Calculated defect formation energy and maximum shift of a host atom for point defects in crystals that contain arsenic

The table lists defect formation energy and maximum shift of a host atom for 9 point defects in crystals that contain arsenic, calculated with MACE-MPA-0 in MACE 0.3.16.

| crystal | crystal structure | defect | defect formation energy (eV) | max. shift of a host atom (Å) |
|---|---|---|---|---|
| Al2SbAs | R3m | As-on-Al antisite (next to 3 As and 1 Sb), cell of 28 atoms | 1.6 | 0.1 |
| Ga6SbAs3P2 | P3m1 | As-on-P antisite (site 1 of 2), cell of 36 atoms | 0.0 | 0.1 |
| Al3GaSb3As | R3m | Sb vacancy (next to 1 Al and 3 Ga), cell of 31 atoms | 2.5 | 1.1 |
| Al6As5P | P3m1 | As vacancy (site 1 of 5), cell of 35 atoms | 3.4 | 0.4 |
| NiIrAs | P4/nmm | Ir-on-As antisite, cell of 24 atoms | 1.7 | 0.2 |
| GaInAsN | R3m | Ga vacancy, cell of 27 atoms | 2.5 | 0.4 |
| Al3In3Sb5As | Pmm2 | Sb-on-In antisite (site 3 of 3), cell of 24 atoms | 1.0 | 0.1 |
| BaNiRuAs2 | I-4m2 | Ru vacancy, cell of 24 atoms | 0.8 | 0.2 |
| Ga3As2P | P3m1 | P-on-Ga antisite (site 2 of 6), cell of 36 atoms | 2.2 | 0.1 |

- Defect formation energy is highest for the As vacancy in Al6As5P (3.4 eV) and lowest for the As-on-P antisite in Ga6SbAs3P2 (0.0 eV).
- A higher defect formation energy generally goes with a larger maximum shift of a host atom here, though not in every case.
- The P-on-Ga antisite in Ga3As2P and the Ru vacancy in BaNiRuAs2 go against this: the P-on-Ga antisite in Ga3As2P has the higher defect formation energy (2.2 eV against 0.8 eV) but the smaller maximum shift of a host atom (0.1 Å against 0.2 Å).

The defects are neutral. Their energies are for atoms exchanged with the pure elements.